**Crystals of space group C2/m that contain chlorine: mean nearest-neighbour distance and formation energy**

Below you'll find the mean nearest-neighbour distance and formation energy of 9 crystals of space group C2/m that contain chlorine. Everything was calculated in UPET at the PET-OMat-S+D3(BJ) level. Just to be clear, the mean atomic mass comes from the formula, not from the calculations.

| crystal | mean nearest-neighbour distance (Å) | formation energy (eV/atom) | mean atomic mass (u) |
|---|---|---|---|
| AlCl3 | 2.3287 | -1.827 | 33.33 |
| CaMg2Cl6 | 2.5250 | -2.315 | 33.49 |
| GaCl3 | 2.3852 | -1.366 | 44.02 |
| CuAsCl4 | 2.4843 | -0.721 | 46.71 |
| CuSbCl4 | 2.5816 | -0.846 | 54.52 |
| ScAuCl4 | 2.5217 | -1.562 | 63.95 |
| CuBiCl4 | 2.6197 | -0.939 | 69.05 |
| RbAuCl3 | 2.5217 | -1.253 | 77.76 |
| Bi4AsTe4Cl | 3.0277 | -0.261 | 145.67 |

Bi4AsTe4Cl has the largest mean nearest-neighbour distance here, 3.0277 Å. At the other end is AlCl3, with 2.3287 Å. Roughly speaking, crystals with a larger mean nearest-neighbour distance tend to have a higher mean atomic mass too. One exception is CuSbCl4 against RbAuCl3: CuSbCl4 has the larger mean nearest-neighbour distance (2.5816 Å versus 2.5217 Å), but its mean atomic mass is lower, 54.52 u versus 77.76 u. Look at CuAsCl4 2.4843 Å, CuSbCl4 2.5816 Å, CuBiCl4 2.6197 Å. Only one element changes, going down the group, and mean nearest-neighbour distance goes up steadily.